### Results for crystals of space group R-3m that contain nitrogen: minimum direct gaps

I have now computed minimum direct gaps for 12 crystals of space group R-3m that contain nitrogen with PBE, running SIESTA, and the results are collected in the following table. Unlike the other columns, the mean atomic mass needs no calculation beyond the formula.

\begin{tabular}{lrr}
\hline
crystal & minimum direct gap (eV) & mean atomic mass (u) \\
\hline
Hf3Si3N8 & 1.8 & 52 \\
Sr2BBrN2 & 2.9 & 49 \\
YSc2In2N5 & 1.9 & 48 \\
YSc2Ga2N5 & 1.6 & 39 \\
Ga3NO3 & 1.7 & 39 \\
Y2ScAlN4 & 1.3 & 38 \\
Al3In2N5 & 2.2 & 38 \\
MgZrN2 & 2.1 & 36 \\
Si5PbN8 & 1.0 & 33 \\
GaAlN2 & 2.5 & 31 \\
YSc2Al2N5 & 1.5 & 30 \\
Si5GeN8 & 2.3 & 23 \\
\hline
\end{tabular}

In this table, the mean atomic mass and the minimum direct gap show no clear connection. In the series YSc2Al2N5 1.5 eV, YSc2Ga2N5 1.6 eV, YSc2In2N5 1.9 eV, only one element changes, moving down a group, and the minimum direct gap rises at each step. The 4 crystals that contain yttrium have a mean minimum direct gap of 1.6 eV, while the others average 2.1 eV.

These results do not establish that all of the crystals can be made. Some of them exist so far only on paper.